**Densities of states near the Fermi level of crystals that contain aluminium**

Listed are 10 crystals that contain aluminium together with their densities of states near the Fermi level. The values were calculated in VASP 6.6.1 with LDA. The calculations start from structures that had already been relaxed at the PBE level. The column giving the mean atomic mass follows from the formula and therefore carries no computational uncertainty.

```
crystal,structure,mean atomic mass (u),DOS within 0.2 eV of the Fermi level (states/eV per atom)
V6AlSb,Pm-3,56.8,1.56
NbV2Al,Ama2,55.4,1.53
AlGaCo2,P4/mmm,53.6,0.55
Ti2AlGa,Pmmm,48.1,0.86
Al4CuRu,I422,45.4,0.51
Al2CoCu,Cmme,44.1,0.12
Al2NiCu,P4/mmm,44.1,0.22
BaAl4Si3,P4/mmm,41.2,0.40
Al4Ni3,C2/m,40.6,0.50
Al2Co,P2/m,37.6,0.54
```

A tendency can be seen for the mean atomic mass to be higher in those crystals whose density of states near the Fermi level is higher. The tendency does not hold for Al2Co and Al2CoCu. With a density of states near the Fermi level of 0.54 states/eV per atom, Al2Co exceeds Al2CoCu (0.12 states/eV per atom) in this respect, but its mean atomic mass of 37.6 u is lower than that of Al2CoCu, which is 44.1 u. Another case of this kind concerns Al4Ni3 and Al2NiCu. The density of states near the Fermi level of Al4Ni3 is higher, at 0.50 states/eV per atom as opposed to 0.22 states/eV per atom, while its mean atomic mass is lower, with 40.6 u for Al4Ni3 and 44.1 u for Al2NiCu. Averaged over the 3 crystals that contain copper, the density of states near the Fermi level is 0.28 states/eV per atom. For the others it is 0.85 states/eV per atom.